## Densities of states near the Fermi level of crystals of space group P4/mmm

Listed here are 11 crystals of space group P4/mmm together with their densities of states near the Fermi level. The values were computed with PBEsol in FLEUR. The mean atomic mass in the table is not a result of the calculations. It follows directly from the chemical formula.

| crystal | DOS within 0.2 eV of the Fermi level (states/eV per atom) | mean atomic mass (u) |
|---|---|---|
| HfTiC2 | 0.151 | 63 |
| Ba2ZrTaO6 | 0.186 | 64 |
| RbAu3IBrCl2 | 0.255 | 119 |
| ZrHf3N4 | 0.295 | 85 |
| Cu6AsP | 0.297 | 61 |
| HfZn2Al | 0.298 | 84 |
| Li2ZnPt | 0.364 | 69 |
| TiRuPb2O6 | 0.364 | 66 |
| Al4CoNiPt2 | 0.438 | 77 |
| FePd6Sb | 0.669 | 102 |
| MnFe5Co4 | 0.936 | 57 |

The mean atomic mass does not follow the density of states near the Fermi level in any evident way here. The density of states near the Fermi level ranges from 0.151 states/eV per atom for HfTiC2 to 0.936 states/eV per atom for MnFe5Co4.